The table below lists the minimum direct gaps of 11 crystals of space group Amm2, calculated with PBE0@PBE in GPAW. The crystal structures used here had been relaxed beforehand with r2SCAN. The column for the mean atomic mass requires no calculation, as it is given by the formula of each crystal.

| crystal | mean atomic mass (u) | minimum direct gap (eV) |
|---|---|---|
| SrCa3Zn2As4 | 63.8 | 1.76 |
| SrCa3Zn2P4 | 46.3 | 1.88 |
| SrCa3Zn2N4 | 39.5 | 2.48 |
| Zn3CdO4 | 46.6 | 2.67 |
| CaZn3O4 | 37.5 | 3.65 |
| Y3BiSe2O4 | 69.8 | 3.77 |
| MgZn3O4 | 35.6 | 3.87 |
| K3TaNb2O9 | 41.9 | 4.94 |
| Zr2HfGeO8 | 46.8 | 5.01 |
| NaLaZr2O6 | 44.0 | 6.41 |
| ZrHf3O8 | 62.9 | 7.23 |

Within this set of crystals, the mean atomic mass and the minimum direct gap vary without any clear connection between them.